### Calculated maximum zone-centre phonon frequency without LO shift and band gap across crystals that contain arsenic

We calculated the maximum zone-centre phonon frequency without LO shift and band gap of 16 crystals that contain arsenic. The method was r2SCAN, and the program was GPAW. The results fill the table below. No calculation went into the mean atomic mass. The formula determines it.

| crystal | max. phonon at Γ, no LO shift (cm⁻¹) | band gap (eV) | mean atomic mass (u) |
|---|---|---|---|
| Ge3As4 (I-43d) | 267 | 0.00 | 73.9 |
| Ca3Ag3AsP2 (P-6) | 256 | 0.00 | 64.5 |
| TaNb3Bi2As2 (Pmm2) | 247 | 0.00 | 128.4 |
| WAs (I4_1md) | 281 | 0.00 | 129.4 |
| TaAs (I4_1md) | 258 | 0.00 | 127.9 |
| GaIn5As6 (P-4m2) | 252 | 0.15 | 91.1 |
| AlGa2SbAs2 (P3m1) | 335 | 0.32 | 73.0 |
| ZnBiAsSe (R3m) | 231 | 0.42 | 107.1 |
| ScNiAs (half-Heusler) | 268 | 0.58 | 59.5 |
| AlIn2As3 (Imm2) | 344 | 0.81 | 80.2 |
| AlGa2SbAs2 (Imm2) | 362 | 0.90 | 73.0 |
| BAs (zinc blende) | 702 | 1.38 | 42.9 |
| GaAlAs2 (P-4m2) | 375 | 1.47 | 61.6 |
| Al2AsP (R3m) | 421 | 1.74 | 40.0 |
| KMgAs (P4/nmm) | 302 | 1.81 | 46.1 |
| ScAlAs2 (P3m1) | 333 | 1.87 | 55.4 |

- The maximum zone-centre phonon frequency without LO shift and the band gap tend to rise together. Where the maximum zone-centre phonon frequency without LO shift is higher, the band gap is usually larger too.
- Not every crystal fits. Ge3As4 has a higher maximum zone-centre phonon frequency without LO shift than ZnBiAsSe, 267 cm⁻¹ against 231 cm⁻¹. Yet its band gap is smaller, 0.00 eV against 0.42 eV.
- AlGa2SbAs2 (P3m1) and ScAlAs2 have nearly the same maximum zone-centre phonon frequency without LO shift, 335 cm⁻¹ and 333 cm⁻¹. Their band gap differs clearly, though: 0.32 eV against 1.87 eV.
- The maximum zone-centre phonon frequency without LO shift ranges from 231 cm⁻¹ for ZnBiAsSe up to 702 cm⁻¹ for BAs.